We calculated the outward shift of the neighbours and defect formation energy of 8 point defects in crystals that contain silicon. The method was PBEsol, and the program was VASP.

| crystal | crystal structure | defect | mean outward shift of neighbours (Å) | defect formation energy (eV) |
|---|---|---|---|---|
| Si2GeN4 | P2_1/m | N vacancy (site 3 of 4), cell of 27 atoms | −0.08 | 4.6 |
| CoNiSi4 | P4/mmm | Ni vacancy, −2% biaxial strain in the (001) plane, cell of 23 atoms | −0.06 | 2.7 |
| YbSi | Cmcm | Yb vacancy, cell of 31 atoms | −0.01 | 1.4 |
| TiTaSi2 | R-3m | Si vacancy, cell of 27 atoms | 0.02 | 1.6 |
| Si4GeC5 | P3m1 | Ge-on-Si antisite (site 4 of 4), cell of 40 atoms | 0.06 | 1.3 |
| Si3Ge2C5 | R3m | C vacancy (site 2 of 5), cell of 39 atoms | 0.09 | 2.7 |
| PdPtSi | I-4m2 | Pd-on-Si antisite, cell of 24 atoms | 0.11 | 3.1 |
| Zr3SiO8 | P-43m | Si vacancy, cell of 47 atoms | 0.27 | 14.5 |

The Si vacancy in Zr3SiO8 has the highest defect formation energy in the table, 14.5 eV. The Ge-on-Si antisite in Si4GeC5 has the lowest, 1.3 eV. We see no clear link between the outward shift of the neighbours and the defect formation energy in these data.